# Band gaps for a set of crystals that contain tin

We report the band gaps of 18 crystals that contain tin. The values were obtained from HSE06@PBE calculations in GPAW. Structural relaxation was carried out earlier with a separate method, PBE. The calculations do not provide the mean atomic mass. It is obtained from the formula of each crystal.

| crystal | structure | band gap (eV) | mean atomic mass (u) |
|---|---|---|---|
| MgSn4Te2Se3 | Cm | 0.49 | 99 |
| Rb2Sn2I3Cl3 | Pmmm | 0.66 | 90 |
| HfSnO4 | I4_1/amd | 4.06 | 60 |
| MgSn2O3 | P3m1 | 1.21 | 52 |
| Si3Sn | P-4m2 | 0.77 | 51 |
| SrZr2SnO6 | Amm2 | 4.57 | 48 |
| GeSnO3 | cubic perovskite | 3.18 | 48 |
| HfAl2SnO6 | P4/mmm | 2.80 | 45 |
| Si5SnPbC5 | P3 | 1.85 | 44 |
| MgZnGeSnN4 | P1 | 2.35 | 42 |
| SiGeSn2O8 | P3 | 4.31 | 39 |
| MgSnO3 | R-3 | 4.15 | 38 |
| Si3GeSn2N8 | C2 | 3.02 | 36 |
| SnSiO4 | Pmmm | 3.28 | 35 |
| SnSiO4 | F-43m | 4.69 | 35 |
| SnSiO4 | P2 | 4.43 | 35 |
| Mg4Si2GeSnN8 | P1 | 3.94 | 29 |
| Si3SnO8 | Fmm2 | 5.24 | 28 |

A higher mean atomic mass generally goes with a smaller band gap, although not in every case. SrZr2SnO6 and Si3GeSn2N8 run against this tendency. SrZr2SnO6 has the higher mean atomic mass of the two (48 u against 36 u), yet its band gap is larger (4.57 eV against 3.02 eV). Si3SnO8 shows the largest band gap, 5.24 eV. At the other end, MgSn4Te2Se3 has the smallest band gap, 0.49 eV.